The table lists density and volume per atom for 14 crystals that contain oxygen. All values were calculated at the PET-MAD-S 1.6+D3(BJ) level with UPET.

| crystal | density (g/cm³) | volume per atom (Å³) |
|---|---|---|
| NbVBi2O8 (I-4m2) | 6.443 | 14.8 |
| ScZnGaO4 (R3m) | 5.184 | 11.2 |
| BaSrTi2O6 (Pmma) | 5.666 | 12.2 |
| V2AuSbO7 (C2) | 5.631 | 14.3 |
| Bi2SeO5 (Aem2) | 7.567 | 15.8 |
| CdBiClO2 (P2_1/m) | 6.978 | 18.5 |
| V2O5 (P-1) | 3.350 | 12.9 |
| WMoO4 (Cm) | 8.236 | 11.6 |
| SnSiO4 (F-43m) | 2.639 | 22.1 |
| KHf2AsO6 (Amm2) | 6.835 | 13.8 |
| AgNbO3 (Fd-3m) | 5.897 | 14.0 |
| Ca2ZrSnO6 (Fm-3m) | 4.812 | 13.3 |
| NbNO (I4_1md) | 5.255 | 12.9 |
| CaCl2O4 (Ccce) | 2.931 | 14.2 |

- SnSiO4 has the largest volume per atom here (22.1 Å³). ScZnGaO4 has the smallest (11.2 Å³).
- Knowing the density tells little about the volume per atom here.
- Mean atomic mass divided by volume per atom gives the density. In u and Å³, this ratio still needs a factor of 1.6605. The result is then in g/cm³.
- Among the entries, 3 contain bismuth. Their volume per atom averages 16.4 Å³, while the other crystals average 13.9 Å³.